**Table of bulk modulus and maximum zone-centre phonon frequency without LO shift for crystals of space group Pmn2_1 that contain germanium**

We list 10 crystals of space group Pmn2_1 that contain germanium in the table below. Each row shows the bulk modulus and maximum zone-centre phonon frequency without LO shift of one crystal. These values were computed with PET-OMat-S in UPET 0.3.1.

```
crystal,bulk modulus (GPa),"max. phonon at Γ, no LO shift (cm⁻¹)"
HfTaSiGe,137.6,398
TiTaSiGe,139.7,390
CoPtSiGe,164.6,370
TiNiSiGe,132.0,359
NiPtGe,151.9,298
ScVGe2,115.0,278
ZrTiGe2,123.3,271
ZrNiGe2,102.1,269
Pt2GePb,106.4,217
AuPdGe2,97.9,196
```

No crystal in the table has a bulk modulus above that of CoPtSiGe, which is 164.6 GPa. None has a bulk modulus below that of AuPdGe2, which is 97.9 GPa. Crystals with a higher bulk modulus mostly have a higher maximum zone-centre phonon frequency without LO shift as well.

Compare CoPtSiGe with HfTaSiGe. The bulk modulus is higher for CoPtSiGe (164.6 GPa against 137.6 GPa). The maximum zone-centre phonon frequency without LO shift is lower for CoPtSiGe (370 cm⁻¹ against 398 cm⁻¹). This runs against the tendency. The 4 crystals that contain silicon have a mean bulk modulus of 143.5 GPa. The remaining crystals have a mean of 116.1 GPa.